**Crystals that contain indium: effective electron mass and effective hole mass**

Calculations with r2SCAN, carried out in GPAW 26.7.0, yielded the effective electron mass and effective hole mass of the 15 crystals that contain indium shown in the table. Before the present calculations, all structures had been relaxed using PBE. No calculation is involved in the mean atomic mass, which is given by the formula of each crystal.

```
crystal,structure,electron mass (mₑ),hole mass (mₑ),mean atomic mass (u)
In2Cu2Te3S,C2,0.050,0.338,96
In2AsP,Cm,0.025,0.064,84
Ga3In3As4P2,C222,0.032,0.075,76
AlGaInAs3,P3m1,0.045,0.109,73
AlGa2In3As4P2,C222,0.056,0.124,73
GaInP2,P3m1,0.092,0.207,62
GaInN2,Cm,0.082,0.223,53
AlGaIn2N4,Cm,0.131,0.334,48
AlGaIn2N4,Pm,0.132,0.351,48
InBN2,P3m1,0.181,0.389,38
Al2GaInO6,R3,0.317,1.880,33
Li2GaInO4,P-3m1,0.324,1.476,33
GaInB2N4,Pm,0.358,0.708,33
Ga2InB3N6,P3m1,0.508,1.001,31
Al5InN6,R3,0.282,0.947,28
```

The largest effective hole mass in the table is found for Al2GaInO6 (1.880 mₑ), the smallest for In2AsP (0.064 mₑ). In most cases, the effective hole mass is larger where the effective electron mass is larger. The tendency is not followed by GaInP2 and In2Cu2Te3S. Although the effective electron mass of GaInP2 is larger (0.092 mₑ against 0.050 mₑ), its effective hole mass is smaller than that of In2Cu2Te3S (0.207 mₑ against 0.338 mₑ). A further exception is formed by GaInB2N4 and Al2GaInO6: GaInB2N4 has the larger effective electron mass of the two (0.358 mₑ against 0.317 mₑ), yet its effective hole mass is smaller than that of Al2GaInO6 (0.708 mₑ against 1.880 mₑ). Averaged over the 4 crystals that contain arsenic, the effective hole mass is 0.093 mₑ, compared with 0.714 mₑ for the rest of the table.